## Calculated density of states near the Fermi level and surface energy of films with (11-20) faces

The table below lists the density of states near the Fermi level and surface energy of 14 films with (11-20) faces, calculated with PBEsol in GPAW 26.7.0.

| crystal | crystal structure | film | DOS within 0.2 eV of the Fermi level (states/eV per atom) | surface energy (J/m²) |
|---|---|---|---|---|
| RhRu(11-20) | WC type | 5.4 Å | 1.823 | 3.33 |
| Nb2Al(11-20) | P6_3/mmc | 4.6 Å | 0.962 | 2.07 |
| K4NiPt(11-20) | R-3m | 10.7 Å | 0.843 | 0.24 |
| Ba2AuPtAs2(11-20) | P-6m2 | 6.6 Å | 0.731 | 0.82 |
| Nb2AlC(11-20) | P6_3/mmc | 6.2 Å | 0.717 | 2.88 |
| Ge4SnC(11-20) | P3m1 | 3.9 Å | 0.712 | 0.42 |
| LuTe(11-20) | NiAs type | 10.0 Å | 0.639 | 0.87 |
| S(11-20) | Pm-3m | 16.0 Å | 0.473 | 0.37 |
| TiNbCN(11-20) | R3m | 7.7 Å | 0.462 | 3.22 |
| AuSnBi(11-20) | P3m1 | 10.5 Å | 0.441 | 0.61 |
| MoB2(11-20) | R-3m | 9.0 Å | 0.435 | 3.40 |
| InBiSbAs(11-20) | R3m | 8.2 Å | 0.370 | 0.40 |
| Si3C(11-20) | R3m | 9.9 Å | 0.307 | 0.97 |
| Lu2BiP(11-20) | R-3m | 8.0 Å | 0.299 | 1.24 |

- The surface energy ranges from 0.24 J/m² for K4NiPt(11-20) to 3.40 J/m² for MoB2(11-20).
- Within this table, the density of states near the Fermi level and the surface energy show no clear relation to each other.
- Ba2AuPtAs2(11-20) and Nb2AlC(11-20) have nearly the same density of states near the Fermi level (0.731 states/eV per atom and 0.717 states/eV per atom), yet their surface energy differs clearly (0.82 J/m² against 2.88 J/m²).